### Crystals with the zinc-blende structure that contain sulfur: shear modulus, elastic constant C44, lattice parameter a and Poisson's ratio

For 6 crystals with the zinc-blende structure that contain sulfur, the shear modulus, elastic constant C44, lattice parameter a and Poisson's ratio were calculated with PET-MAD-S 1.6 using UPET, and the results are collected in the table below.

| crystal | shear modulus (GPa) | C44 (GPa) | a (Å) | Poisson's ratio |
|---|---|---|---|---|
| BeS | 67 | 86.6 | 4.869 | 0.216 |
| ZnS | 34 | 47.4 | 5.391 | 0.301 |
| MgS | 21 | 31.3 | 5.663 | 0.340 |
| CuS | 23 | 31.5 | 5.166 | 0.387 |
| CdS | 14 | 22.8 | 5.877 | 0.390 |
| AgS | 7 | 14.0 | 5.647 | 0.451 |

On balance, a higher Poisson's ratio goes with a lower elastic constant C44 in this set. An exception is CuS compared with MgS: although the Poisson's ratio of CuS is higher (0.387 against 0.340), its elastic constant C44 is higher (31.5 GPa against 31.3 GPa). In terms of Poisson's ratio, AgS (0.451) and BeS (0.216) mark the two ends of the range.